Results for crystals of space group R3m: elastic constant C33, elastic constant C12 and minimum optical phonon frequency

The elastic constant C33, elastic constant C12 and minimum optical phonon frequency of 10 crystals of space group R3m were obtained from PET-OMat-S calculations performed with UPET 0.3.1 and are collected in the table.

```
crystal      C33 (GPa)  C12 (GPa)  min. optical phonon at Γ (cm⁻¹)
Al4InAs4N       153.83     569.56                               24
In4BSb2P3       109.84     180.16                               24
Cd4HgSe5         72.31      33.62                               20
TiMoN           340.69     124.95                              173
ScTaPd2Pb2      168.72      81.58                               59
Cd2TeSe          66.50      29.62                               31
TiAl2Co         222.27      93.69                               70
CoPtRu2Si8      217.86     125.15                               54
AlGa4Sb3As2     104.40      29.59                               33
Mg3Cd2TeS4       79.40      38.12                               29
```

A tendency is observed for the elastic constant C33 to be higher where the minimum optical phonon frequency is higher. Not every pair fits. For Cd2TeSe the minimum optical phonon frequency is 31 cm⁻¹ and the elastic constant C33 is 66.50 GPa. For Al4InAs4N they are 24 cm⁻¹ and 153.83 GPa. The elastic constant C33 of Cd2TeSe is lower, although its minimum optical phonon frequency is higher.